## A table of density of states near the Fermi level and Fermi velocity for crystals of two elements

Using vdW-DF-cx in VASP, we obtained the density of states near the Fermi level and Fermi velocity of 8 crystals of two elements. The table shows them. The structures come from an earlier relaxation with PBEsol. The mean atomic mass follows directly from the composition. It is not computed.

| crystal | structure | DOS within 0.2 eV of the Fermi level (states/eV per atom) | mean atomic mass (u) | mean Fermi velocity (×10⁵ m/s) |
|---|---|---|---|---|
| AlMo3 | Fm-3m | 0.8 | 78.71 | 4.52 |
| CuO | P4_2/mmc | 0.6 | 39.77 | 2.96 |
| AlOs3 | Fm-3m | 1.1 | 149.42 | 2.56 |
| AlFe3 | Fm-3m | 0.9 | 48.63 | 2.35 |
| YC2 | I4/mmm | 0.3 | 37.64 | 9.43 |
| ZrN | rock salt | 0.3 | 52.62 | 10.35 |
| TiRh | R-3m | 1.0 | 75.39 | 4.33 |
| Cr3Si | Fm-3m | 0.9 | 46.02 | 2.95 |

Density of states near the Fermi level and Fermi velocity mostly run in opposite directions. A higher density of states near the Fermi level usually comes with a lower Fermi velocity. An exception is TiRh. Its density of states near the Fermi level of 1.0 states/eV per atom is higher than the 0.9 states/eV per atom of AlFe3. Its Fermi velocity of 4.33 ×10⁵ m/s is higher than the 2.35 ×10⁵ m/s of AlFe3. The 3 crystals that contain aluminium have a mean Fermi velocity of 3.14 ×10⁵ m/s. The others have a mean of 6.00 ×10⁵ m/s. For Fermi velocity, ZrN stands at the top with 10.35 ×10⁵ m/s. AlFe3 stands at the bottom with 2.35 ×10⁵ m/s.